## Computed degree of spin polarisation near the Fermi level, density of states near the Fermi level and maximum atomic spin moment for a set of crystals that contain vanadium

For each of 14 crystals that contain vanadium, the degree of spin polarisation near the Fermi level, density of states near the Fermi level and maximum atomic spin moment were calculated using PBEsol as implemented in GPAW, and the results are collected in the following table. Structural relaxation had been carried out with PBE+D3(BJ) before the present calculations.

```
crystal    structure  degree of spin polarisation (%)  DOS within 0.2 eV of the Fermi level (states/eV per atom)  max. spin moment of an atom (μB)
VCrS4          P-6m2                              9.5                                                        0.5                             0.215
V2SeS3          P3m1                             19.5                                                        0.6                             0.562
VMoSe2S2        P3m1                             21.8                                                        0.4                             0.395
VWS4           P-6m2                             22.7                                                        0.4                             0.399
VMoS4          P-6m2                             22.9                                                        0.4                             0.409
VBiTe4         P-6m2                             23.9                                                        0.6                             0.732
VNiS4          P-6m2                             24.3                                                        0.6                             0.260
VBiS4          P-6m2                             27.1                                                        0.7                             0.694
VMoSe3S         P3m1                             32.7                                                        0.4                             0.585
VWSe2S2        P-6m2                             37.7                                                        0.5                             0.556
ZrVSe2S2       P-3m1                             60.5                                                        0.4                             1.144
HfVSe4          C2/m                             68.1                                                        0.5                             1.125
Zr2VSe4S2       C2/m                             74.9                                                        0.5                             1.124
VSnSe2S2        P3m1                             75.6                                                        0.4                             1.130
```

On the whole, the maximum atomic spin moment tends to be larger where the degree of spin polarisation near the Fermi level is higher. A comparison of VNiS4 and V2SeS3 runs against this tendency. VNiS4 has the higher degree of spin polarisation near the Fermi level of the two (24.3 % against 19.5 %), while its maximum atomic spin moment (0.260 μB) is smaller than that of V2SeS3 (0.562 μB). The degree of spin polarisation near the Fermi level neither rises nor falls consistently on going down the group in the series VCrS4 9.5 %, VMoS4 22.9 %, VWS4 22.7 %. The calculations say nothing about whether all of these crystals can be made. Some of them have so far been described only on paper.